Calculated maximum atomic spin moments of crystals that contain vanadium

We calculated the maximum atomic spin moments of 12 crystals that contain vanadium with PBE, using SIESTA, and collected the results in the table. All structures had first been relaxed with a separate method, PBEsol. Mean atomic masses were taken from the formulas, not from the calculations.

| crystal | structure | max. spin moment of an atom (μB) | mean atomic mass (u) |
|---|---|---|---|
| Hf2VRuO8 | Cmm2 | 0.78 | 53.1 |
| ScV2AgO6 | I-42m | 1.00 | 35.1 |
| NbV3O8 | Pmmm | 1.28 | 31.1 |
| BaSrVSbO6 | Pm | 0.65 | 49.4 |
| TiTaV2O8 | Cm | 1.34 | 38.2 |
| Zr4TaV3C4N4 | P3m1 | 0.42 | 50.2 |
| NbV2RuO8 | Cm | 0.80 | 35.3 |
| HfVO4 | P-42_1m | 0.99 | 48.9 |
| Li2VO2 | C2/m | 2.25 | 19.4 |
| VCo4W3P4 | Pm | 0.40 | 80.2 |
| La2VFeO6 | P4/mmm | 2.38 | 48.1 |
| TaV3O8 | Cmmm | 1.34 | 38.5 |

Start with the extremes: the maximum atomic spin moment is largest for La2VFeO6, at 2.38 μB, and smallest for VCo4W3P4, at 0.40 μB. Where the mean atomic mass is higher, the maximum atomic spin moment is usually smaller. An exception is La2VFeO6: its mean atomic mass is higher than that of ScV2AgO6 (48.1 u against 35.1 u), yet its maximum atomic spin moment is larger (2.38 μB against 1.00 μB). Take one more pair, TaV3O8 and NbV2RuO8. The mean atomic mass is 38.5 u for TaV3O8 and 35.3 u for NbV2RuO8, so TaV3O8 has the higher mean atomic mass. Still, the maximum atomic spin moment of TaV3O8 (1.34 μB) is larger than that of NbV2RuO8 (0.80 μB). For HfVO4 the mean atomic mass is 48.9 u and the maximum atomic spin moment 0.99 μB. For La2VFeO6 these are 48.1 u and 2.38 μB: nearly the same mean atomic mass, clearly different maximum atomic spin moment.